**Computed volume per atom, band gap and formation energy of crystals of space group Ibam**

The values in this table are volume per atom, band gap and formation energy for 10 crystals of space group Ibam, calculated in VASP at the PBEsol level. The mean atomic mass in the table is not a calculated result. It follows directly from the formula.

```
crystal   mean atomic mass (u)  volume per atom (Å³)  band gap (eV)  formation energy (eV/atom)
Cs2SnAs2                106.87                39.044           0.85                       -0.45
Ba2HgBi2                178.64                38.531           0.00                       -0.77
Ba2ZnSb2                116.71                34.620           0.26                       -0.89
Cs2SiP2                  71.17                32.093           1.22                       -0.52
Cs2MnS2                  76.98                31.691           0.99                       -0.96
Ba2ZnAs2                 97.98                29.607           0.57                       -0.97
Na2CaSe2                 48.80                29.576           2.06                       -1.27
Na2ZnSe2                 53.86                23.302           1.83                       -0.91
WSiGe                    94.85                14.150           0.00                       -0.22
Li3FeN2                  17.45                 8.585           0.00                       -0.50
```

Crystals with a higher mean atomic mass tend to have a larger volume per atom as well, though this is a tendency rather than a strict rule. Ba2ZnAs2 and Cs2SiP2 are a case where the trend breaks. Although Ba2ZnAs2 has the higher mean atomic mass, at 97.98 u versus 71.17 u, its volume per atom is smaller, at 29.607 Å³ versus 32.093 Å³. Splitting the table helps here: the 3 crystals that contain caesium average 34.276 Å³ in volume per atom, the others 25.482 Å³.